The table lists the density of states near the Fermi level and defect formation energy of 9 point defects in crystals that contain aluminium, calculated with PBEsol in GPAW 26.7.0.

| crystal | crystal structure | defect | DOS within 0.4 eV of the Fermi level (states/eV per atom) | defect formation energy (eV) |
|---|---|---|---|---|
| Zr4Al2CN | P-3m1 | N vacancy, cell of 31 atoms | 0.51 | 4.88 |
| AlRu | R-3m | Ru-on-Al antisite, +1% biaxial strain in the (111) plane, cell of 32 atoms | 0.83 | 1.11 |
| SrAlGa | P-6m2 | Al interstitial, cell of 25 atoms | 0.50 | 0.85 |
| Al2NiRh | P4/mmm | Ni-on-Rh antisite, cell of 32 atoms | 0.44 | 0.85 |
| Al9CuAgIr | P4mm | C interstitial, cell of 25 atoms | 0.34 | 0.84 |
| Li2AlAg | F-43m | Ag-on-Al antisite, cell of 32 atoms | 0.32 | 0.35 |
| Al3Pt2 | P-3m1 | Al-on-Pt antisite, cell of 30 atoms | 0.19 | 0.34 |
| Al5Ni3 | P4/mmm | Ni vacancy (site 3 of 3), cell of 31 atoms | 0.31 | -0.14 |
| Al3Ag | Cmmm | Ag-on-Al antisite (next to 4 Ag and 8 Al), cell of 32 atoms | 0.36 | -0.18 |

In general, the defect formation energy is higher where the density of states near the Fermi level is higher, although the trend is not strict. The tendency does not hold for the Ag-on-Al antisite in Al3Ag and the Ag-on-Al antisite in Li2AlAg. Although the Ag-on-Al antisite in Al3Ag has a higher density of states near the Fermi level (0.36 states/eV per atom, against 0.32 states/eV per atom for the Ag-on-Al antisite in Li2AlAg), its defect formation energy of -0.18 eV is lower than the 0.35 eV of the Ag-on-Al antisite in Li2AlAg. In terms of defect formation energy, the N vacancy in Zr4Al2CN (4.88 eV) and the Ag-on-Al antisite in Al3Ag (-0.18 eV) mark the two ends of the range.

Defect energies are stated for neutral defects, with atoms exchanged with the pure elements.